Calculated work function and density of states near the Fermi level for films that contain nickel

Using VASP and RPBE, we determined the work function and density of states near the Fermi level of 6 films that contain nickel. The table summarizes these results. The crystal structures had been relaxed with PBEsol before these calculations.

```
crystal        crystal structure   film  work function (eV)  DOS within 0.2 eV of the Fermi level (states/eV per atom)
ZrNiGe2(100)              Pmn2_1  7.8 Å               3.891                                                      0.460
YNi2B2C(100)              I4/mmm  7.0 Å               3.924                                                      0.487
CoNiSiGe(010)             Pmc2_1  5.8 Å               4.135                                                      0.496
FeNi(110)                 P4/mmm  3.5 Å               4.453                                                      0.967
NiCu(10-10)                 R-3m  5.7 Å               4.542                                                      1.036
Ni3Sn(0001)             P6_3/mmc  4.2 Å               4.468                                                      1.416
```

The work function ranged from 3.891 eV for ZrNiGe2(100) to 4.542 eV for NiCu(10-10). In general, a larger work function went together with a higher density of states near the Fermi level, although not in every case.

The tendency did not hold for NiCu(10-10) compared with Ni3Sn(0001): with a larger work function (4.542 eV against 4.468 eV), NiCu(10-10) had a lower density of states near the Fermi level, 1.036 states/eV per atom against 1.416 states/eV per atom. The density of states near the Fermi level of FeNi(110) (0.967 states/eV per atom) and that of Ni3Sn(0001) (1.416 states/eV per atom) differed clearly, although their work function was nearly the same, at 4.453 eV and 4.468 eV.